Point defects in crystals that contain germanium compared by density of states near the Fermi level and change in volume per atom

This table summarises the density of states near the Fermi level and change in volume per atom of 6 point defects in crystals that contain germanium. The values are not measured but were calculated with r2SCAN in GPAW 26.7.0.

| crystal | crystal structure | defect | DOS within 0.4 eV of the Fermi level (states/eV per atom) | change in volume (%) |
|---|---|---|---|---|
| Hf4Ni7Ge6 | Im-3m | 14.3% Pd | 0.710 | 2.23 |
| Ti3GeC2 | P6_3/mmc | 16.7% Zr | 0.297 | 4.14 |
| SiGeSn2 | R3m | 25% Sb | 0.210 | 3.91 |
| Ge4SnC | P3m1 | Sb-doped, cell of 24 atoms | 0.176 | 1.04 |
| SiGeSn | P3m1 | 12.5% Ga | 0.109 | -2.04 |
| Ge | diamond | Zn-doped, cell of 54 atoms | 0.097 | -0.08 |

A larger change in volume per atom is, for the most part, accompanied by a higher density of states near the Fermi level. Ti3GeC2 with 16.7% Zr departs from this trend. Its change in volume per atom is larger than that of Hf4Ni7Ge6 with 14.3% Pd (4.14 % against 2.23 %), yet its density of states near the Fermi level is lower (0.297 states/eV per atom against 0.710 states/eV per atom).